Below are Young's modulus and lattice parameter a for 13 crystals of space group Pmmm that contain platinum, as obtained from calculations with PET-OMat-S in UPET.

```
crystal     Young's modulus (GPa)   a (Å)
FePt2Re                    295.25  2.7128
FeNiPt2                    286.08  2.6747
MnFeCo3Pt3                 247.98  3.6769
CoNi8Pt3                   239.82  3.6438
Fe3Ni8Pt                   235.61  3.5938
MnCoNiPt                   227.89  3.6541
Co2PdPt                    222.21  2.6809
Fe3Ni4Pt                   211.74  2.5892
Pd3Pt3Si2                  187.58  3.8916
MnFePdPt                   170.30  3.6605
Fe2CoPt                    151.12  2.7432
Mn6CoPt5                   135.36  2.9449
Pd5Pt                      113.43  2.7868
```

The largest lattice parameter a in the table belongs to Pd3Pt3Si2 (3.8916 Å), the smallest to Fe3Ni4Pt (2.5892 Å). No clear relation between Young's modulus and lattice parameter a is seen in this table. The 4 crystals that contain manganese have a mean lattice parameter a of 3.4841 Å. For the others the mean is 3.0352 Å.